The table below lists volume per atom, shear modulus and Poisson's ratio for 9 crystals of space group Imm2, all calculated with PBEsol in VASP.

| crystal | volume per atom (Å³) | shear modulus (GPa) | Poisson's ratio |
|---|---|---|---|
| SiC3 | 8.1 | 261.4 | 0.15 |
| AlGa4Sb5 | 28.7 | 30.8 | 0.25 |
| AlGa2SbAs2 | 24.7 | 36.6 | 0.26 |
| Ga2InP3 | 21.7 | 44.6 | 0.26 |
| In2Se2S | 27.7 | 13.1 | 0.27 |
| Ga2In3As5 | 25.9 | 31.6 | 0.28 |
| GaInBAs3 | 21.0 | 40.1 | 0.28 |
| ZnCdHgSe3 | 26.4 | 17.7 | 0.36 |
| CdHg4Se5 | 28.9 | 14.5 | 0.37 |

A larger volume per atom goes, on the whole, with a lower shear modulus. Compared with In2Se2S, AlGa4Sb5 has a larger volume per atom, 28.7 Å³ against 27.7 Å³. Even so, its shear modulus of 30.8 GPa is higher than that of In2Se2S, 13.1 GPa. CdHg4Se5 shows the largest volume per atom in the table (28.9 Å³), while SiC3 shows the smallest (8.1 Å³). The 3 crystals that contain selenium have a mean volume per atom of 27.7 Å³. The others average 21.7 Å³.